**Table of band gaps for crystals of space group P2_1/c**

Calculated with SCAN in VASP 6.6.1: band gaps for 12 crystals of space group P2_1/c. Before these runs, each structure was relaxed with PBEsol. Mean atomic mass is taken from the formula alone.

```
crystal    mean atomic mass (u)  band gap (eV)
TiO2                       26.6            2.6
SiGeO4                     27.5            3.7
NbAlO4                     30.6            2.0
ScNbO4                     33.6            2.7
TiNbO4                     34.1            0.0
SrSiN2                     35.9            3.5
YNbO4                      41.0            2.6
HfSiO4                     45.1            3.6
SrLa2SnO6                  58.0            2.3
HfO2                       70.2            4.5
PdSeS                      72.5            0.0
HfSe2                     112.1            0.7
```

In this set, band gap does not follow mean atomic mass in any clear way. The 3 crystals that contain silicon have a mean band gap of 3.6 eV, the rest 1.9 eV. Similar mean atomic mass, different band gap: ScNbO4 at 33.6 u and 2.7 eV, TiNbO4 at 34.1 u and 0.0 eV.